Unnamed-code calculations with PBEsol gave the density and mean nearest-neighbour distance of the 12 crystals of the CsCl type set out in the table. Unlike the other columns, the mean atomic mass is not a computed quantity but follows from the formula.

```
crystal,density (g/cm³),mean nearest-neighbour distance (Å),mean atomic mass (u)
CaLi,1.3,3.412,23.5
SrLi,2.1,3.623,47.3
MgMo,6.0,2.778,60.1
AlAg,6.9,2.763,67.4
BaLi,2.9,3.760,72.1
InRh,11.1,2.762,108.9
InSb,7.6,3.229,118.3
VRe,14.5,2.603,118.6
HfCo,13.0,2.698,118.7
CaHg,7.8,3.221,120.3
ZrTa,11.5,2.941,136.1
WMo,15.0,2.720,139.9
```

There is a general tendency in the table for a higher density to go with a smaller mean nearest-neighbour distance, although it does not hold for every pair. BaLi goes against this: its density is higher than that of CaLi (2.9 g/cm³ against 1.3 g/cm³), yet its mean nearest-neighbour distance is larger (3.760 Å against 3.412 Å). In the series CaLi 3.412 Å, SrLi 3.623 Å, BaLi 3.760 Å, only one element is swapped for the next one down its group, and the mean nearest-neighbour distance increases at every step.